Calculated lattice parameter c and density for a set of crystals with the wurtzite structure that contain arsenic

We report the lattice parameter c and density of 7 crystals with the wurtzite structure that contain arsenic. All values were obtained from r2SCAN calculations performed with VASP 6.6.1.

```
crystal,c (Å),density (g/cm³)
AlAs,6.587,3.7
BAs,5.579,5.2
InAs,7.083,5.5
NbAs,8.082,6.5
RuAs,6.388,7.3
TaAs,9.227,11.4
WAs,8.680,12.4
```

Among the crystals considered, WAs has the highest density (12.4 g/cm³), while AlAs has the lowest (3.7 g/cm³). In general, the density is higher where the lattice parameter c is larger, although the relation is not strict. This tendency is not without exceptions. Although InAs has the larger lattice parameter c (7.083 Å against 6.388 Å for RuAs), its density of 5.5 g/cm³ is lower than that of RuAs, 7.3 g/cm³.